### Table: minimum direct gaps of crystals that contain phosphorus

For 10 crystals that contain phosphorus, we calculated the minimum direct gaps with r2SCAN+D3(BJ), using GPAW. The results are collected in the following table. The structures used here come from an earlier relaxation with r2SCAN. Keep in mind that the mean atomic mass comes from the chemical formula, not from the calculations.

\begin{tabular}{lrrr}
\hline
crystal & structure & mean atomic mass (u) & minimum direct gap (eV) \\
\hline
BP & zinc blende & 20.89 & 3.60 \\
B6AsP5 & Cm & 24.55 & 1.38 \\
Mg3P2 & P-3m1 & 26.97 & 2.57 \\
Al6AsP5 & Cm & 32.64 & 2.21 \\
Ca3P2 & P-3m1 & 36.44 & 2.52 \\
Al2AsP & R3m & 39.96 & 2.63 \\
Al2InAsP2 & I-4m2 & 50.94 & 2.13 \\
In6AsP5 & Cm & 76.56 & 0.82 \\
In5As2P3 & C2 & 81.69 & 0.63 \\
BaP & P-6m2 & 84.15 & 0.78 \\
\hline
\end{tabular}

Of all crystals here, In5As2P3 comes out with the smallest minimum direct gap, 0.63 eV. At the other end is BP, with 3.60 eV. In most cases, the crystal with the higher mean atomic mass has the smaller minimum direct gap. This does not hold for Al2AsP and B6AsP5. The mean atomic mass of Al2AsP is higher (39.96 u against 24.55 u), but its minimum direct gap of 2.63 eV is larger than the 1.38 eV of B6AsP5. Among the entries, 3 crystals contain indium. Their minimum direct gap averages 1.19 eV, and that of the other crystals 2.24 eV.